Data on point defects in crystals that contain silicon: maximum shift of a host atom and defect formation energy

This table gives maximum shift of a host atom and defect formation energy for 10 point defects in crystals that contain silicon. They were computed in UPET 0.3.1 at the PET-OMAD-S+D3(BJ) level.

| crystal | crystal structure | defect | max. shift of a host atom (Å) | defect formation energy (eV) |
|---|---|---|---|---|
| Si7SnC8 | Cm | C vacancy (site 8 of 8), cell of 31 atoms | 0.34 | 1.91 |
| SiC | zinc blende | H interstitial, cell of 55 atoms | 0.12 | 1.51 |
| W2MoSi6 | C222 | W-on-Mo antisite, cell of 36 atoms | 0.01 | 0.58 |
| Si5SnC6 | Cm | C interstitial, cell of 25 atoms | 0.55 | 5.45 |
| RuSi | P2_13 | Ru vacancy, cell of 31 atoms | 0.17 | 1.65 |
| HfPtSi | half-Heusler | Pt vacancy, cell of 23 atoms | 0.30 | 2.89 |
| Si3Ge4Sn3 | R3m | Ge-on-Sn antisite (next to 1 Ge and 3 Si), cell of 30 atoms | 0.14 | -0.18 |
| HfSiC2 | R3m | H interstitial, cell of 29 atoms | 0.13 | -0.35 |
| ZrSi3Ge2N8 | Cc | Ge interstitial, cell of 29 atoms | 0.21 | 2.39 |
| IrSi | P2_13 | Ir-on-Si antisite, cell of 32 atoms | 0.18 | 1.34 |

The C interstitial in Si5SnC6 has the largest maximum shift of a host atom, 0.55 Å, while the W-on-Mo antisite in W2MoSi6 has the smallest, 0.01 Å. Across the table, the maximum shift of a host atom tends to be larger in crystals whose defect formation energy is higher. Compare the H interstitial in SiC and the Ge-on-Sn antisite in Si3Ge4Sn3: the defect formation energy is 1.51 eV for the H interstitial in SiC and -0.18 eV for the Ge-on-Sn antisite in Si3Ge4Sn3, while the maximum shift of a host atom is 0.12 Å and 0.14 Å. So the crystal with the higher defect formation energy here has the smaller maximum shift of a host atom. Splitting the table gives a mean maximum shift of a host atom of 0.34 Å for the 3 crystals that contain tin and 0.16 Å for all others.